Results for crystals of space group Pmmm that contain lanthanum: formation energy and lattice parameter a

For each of 9 crystals of space group Pmmm that contain lanthanum, the workflow calculated the formation energy and lattice parameter a with PBEsol, using VASP. The results are collected in the following table.

```
crystal     formation energy (eV/atom)  a (Å)
Ba2Li3LaO7                     -1.9708   3.87
LiLaGeP2                       -0.7810   3.95
LiLaCdP2                       -0.7976   3.99
LiLaPbP2                       -0.7511   4.02
LiLaSnP2                       -0.7946   4.03
NaLaSi4                        -0.2591   4.12
CaLaSn5Pb                      -0.5361   4.75
BaLi10La                        0.1178   4.91
BaLaCd10                       -0.1894   4.93
```

Looking at the lattice parameter a column, BaLaCd10 stands at the top with 4.93 Å, whereas Ba2Li3LaO7, at 3.87 Å, has the smallest lattice parameter a of the table. Across the table, crystals with a larger lattice parameter a mostly have a higher formation energy as well, although the link is not strict.

One exception is LiLaCdP2 compared with LiLaGeP2. Although the lattice parameter a of LiLaCdP2 is larger, at 3.99 Å against 3.95 Å, its formation energy of -0.7976 eV/atom is lower than the -0.7810 eV/atom of LiLaGeP2. A mean lattice parameter a of 4.00 Å is found for the 4 crystals that contain phosphorus, and one of 4.52 Å for the remaining crystals.

Calculations of this kind do not show whether all of these crystals can be made, and some of them exist only on paper.